This table holds calculated band gaps for 8 crystals that contain oxygen. The method was PBEsol, and the program was ABINIT. Structures come from an earlier relaxation with PBE. Mean atomic mass needs no calculation and is derived from the formula.

```
crystal              mean atomic mass (u)  band gap (eV)
CoPtO2 (R-3m)                          72          0.000
SrSn2PbO6 (Fm-3m)                      63          0.914
Sr3HfSn2O9 (P4/mmm)                    55          1.555
HfSn2Pb3O9 (P4/mmm)                    79          1.571
AgNbO3 (R-3)                           50          2.153
HfTiO4 (P-4m2)                         48          2.347
TiO2 (P3_221)                          27          3.334
LuAlO3 (R3m)                           50          3.454
```

Where the band gap is larger, the mean atomic mass is mostly lower. HfSn2Pb3O9 and SrSn2PbO6 go against this tendency. The band gap of HfSn2Pb3O9 is 1.571 eV and that of SrSn2PbO6 is 0.914 eV, but the mean atomic mass of HfSn2Pb3O9, 79 u, is higher than that of SrSn2PbO6, 63 u. The band gap is largest for LuAlO3 and smallest for CoPtO2.

PBEsol usually gives band gaps below the measured values. These calculations do not show whether all of these crystals can be made, and some exist only on paper.